# Work function, mean nearest-neighbour distance and density of states near the Fermi level of films that contain silicon from calculation

All values of work function, mean nearest-neighbour distance and density of states near the Fermi level in the table refer to 13 films that contain silicon and were computed with SIESTA at the PBE level.

| crystal | crystal structure | film | work function (eV) | mean nearest-neighbour distance (Å) | DOS within 0.2 eV of the Fermi level (states/eV per atom) |
|---|---|---|---|---|---|
| NiSi(010) | Pnma | 8.5 Å | 4.6 | 2.281 | 0.40 |
| Fe3NiSi4(001) | – | 9 Å, Ni at the surface | 4.4 | 2.292 | 0.63 |
| CoNiPt2Si4(110) | – | 9 Å, Co at the surface | 4.8 | 2.336 | 0.42 |
| HfCoNiSi2(100) | I-4m2 | 5.5 Å | 4.3 | 2.342 | 0.99 |
| Ni4PtSi2Ge(100) | – | 9 Å, Pt at the surface | 4.9 | 2.353 | 0.54 |
| PdPtSi2(100) | Pmn2_1 | 7.1 Å | 4.6 | 2.411 | 0.37 |
| AlNi2Si(110) | – | 8 Å, Si at the surface | 4.8 | 2.452 | 0.47 |
| VSi2(0001) | P6_422 | 10.6 Å | 4.0 | 2.492 | 0.92 |
| Al3Ru5Si2(110) | – | 11 Å, Si at the surface | 4.6 | 2.545 | 0.76 |
| LaTiSi2(100) | Pmn2_1 | 9.3 Å | 2.9 | 2.618 | 0.78 |
| CaAlSi(11-20) | P-6m2 | 4.2 Å | 3.4 | 2.667 | 1.18 |
| BaSr2Si3(100) | – | 8 Å, Sr at the surface | 2.5 | 2.888 | 0.71 |
| Na6SiTe(11-20) | P-6m2 | 8.0 Å | 2.3 | 3.031 | 0.48 |

Across the table, the mean nearest-neighbour distance generally runs opposite to the work function: where the work function is larger, the mean nearest-neighbour distance is usually smaller. This trend does not hold for every pair, however. Of AlNi2Si(110) and Fe3NiSi4(001), AlNi2Si(110) has the larger work function (4.8 eV against 4.4 eV), yet its mean nearest-neighbour distance (2.452 Å) is larger than that of Fe3NiSi4(001) (2.292 Å). Another case of this kind is Ni4PtSi2Ge(100), whose work function of 4.9 eV exceeds the 4.6 eV of NiSi(010), yet whose mean nearest-neighbour distance of 2.353 Å is larger than the corresponding 2.281 Å.